The table below lists the gap between filled and empty levels and maximum atomic spin moment of 7 point defects in crystals that contain sulfur, all calculated with PBEsol in CP2K 2026.2. Before these calculations, the structures were relaxed with a different method, PBE.

| crystal | crystal structure | defect | gap between filled and empty levels (eV) | max. spin moment of an atom (μB) |
|---|---|---|---|---|
| Ga4In2SeS5 | – | Cd-doped, sheet, cell of 36 atoms | 0.21 | 0.23 |
| InTlP2S7 | C2 | 25% Ge | 0.44 | 0.46 |
| Sr2SnS4 | Ama2 | Sr vacancy (6-fold site), cell of 27 atoms | 0.19 | 0.47 |
| SrS | rock salt | H interstitial, cell of 33 atoms | 0.59 | 0.49 |
| BaS | rock salt | 6.25% N | 0.00 | 0.96 |
| WS2 | – | W-on-S antisite, sheet, cell of 36 atoms | 0.15 | 1.83 |
| NaCrSeS | R3m | Na vacancy, cell of 27 atoms | 0.00 | 3.30 |

Crystals with a larger gap between filled and empty levels mostly have a smaller maximum atomic spin moment. The H interstitial in SrS and Cd-doped Ga4In2SeS5 go against this. Although the H interstitial in SrS has the larger gap between filled and empty levels of the two (0.59 eV and 0.21 eV), its maximum atomic spin moment of 0.49 μB is larger than the 0.23 μB of Cd-doped Ga4In2SeS5. The maximum atomic spin moment ranges from 0.23 μB for Cd-doped Ga4In2SeS5 up to 3.30 μB for the Na vacancy in NaCrSeS.